Worked example: lattice parameter a and band gap of crystals with the cubic perovskite structure

For this exercise we calculated the lattice parameter a and band gap of 10 crystals with the cubic perovskite structure with MS2, using VASP, and collected the results in the table. The column with the mean atomic mass comes straight from the formula, not from the calculations.

| crystal | a (Å) | band gap (eV) | mean atomic mass (u) |
|---|---|---|---|
| KNbO3 | 4.03 | 1.7 | 36.00 |
| SrGeO3 | 3.83 | 0.3 | 41.65 |
| SrRuO3 | 3.95 | 0.0 | 47.34 |
| GeSnO3 | 4.00 | 1.9 | 47.87 |
| SrRuS3 | 4.73 | 0.0 | 56.97 |
| CsGeCl3 | 5.26 | 1.0 | 62.38 |
| CsCdCl3 | 5.27 | 2.2 | 70.33 |
| SrRuSe3 | 4.93 | 0.0 | 85.12 |
| HfPbO3 | 4.10 | 2.5 | 86.74 |
| CsCdBr3 | 5.54 | 1.2 | 97.01 |

Of the crystals in the table, CsCdBr3 has the largest lattice parameter a, 5.54 Å, and SrGeO3 has the smallest, 3.83 Å. Crystals with a higher mean atomic mass mostly have a larger lattice parameter a as well, although this is a tendency rather than a strict rule. The tendency does not hold for HfPbO3 and CsGeCl3. The mean atomic mass of HfPbO3 is higher, 86.74 u against 62.38 u, but its lattice parameter a, 4.10 Å, is smaller than that of CsGeCl3, 5.26 Å. Split the table into the 5 crystals that contain oxygen and the rest. The mean lattice parameter a is 3.98 Å in the first group and 5.15 Å in the second.